We calculated the maximum atomic spin moments of 8 crystals that contain erbium with HSE06, using the unnamed code, and collect the results here. Before these calculations, all structures had been relaxed with PBEsol. The column with the mean atomic mass needs no calculation, since it follows from the formula.

```
crystal                mean atomic mass (u)  max. spin moment of an atom (μB)
ErNiSb (half-Heusler)                115.90                              3.02
CsErSe4 (P4/nbm)                     102.68                              3.00
ErRh3C (Pm-3m)                        97.60                              3.00
ErBi2ClO4 (P4/mmm)                    85.58                              2.97
LiErSe2 (R-3m)                        83.04                              3.00
ErS2 (P4/nmm)                         77.13                              2.99
ErNbO4 (I-4m2)                        54.03                              2.95
Er2Si2O7 (C2/m)                       45.70                              2.97
```

- There is a tendency for the maximum atomic spin moment and the mean atomic mass to rise together, so a larger maximum atomic spin moment usually comes with a higher mean atomic mass.
- One exception is ErS2, with a maximum atomic spin moment of 2.99 μB and a mean atomic mass of 77.13 u, compared with ErBi2ClO4, with a maximum atomic spin moment of 2.97 μB and a mean atomic mass of 85.58 u. Its maximum atomic spin moment is larger, but its mean atomic mass is lower.
- Taking only the 3 crystals that contain oxygen, the mean maximum atomic spin moment is 2.96 μB. The remaining crystals average 3.00 μB.
- Of all the crystals listed, ErNiSb has the largest maximum atomic spin moment (3.02 μB) and ErNbO4 the smallest (2.95 μB).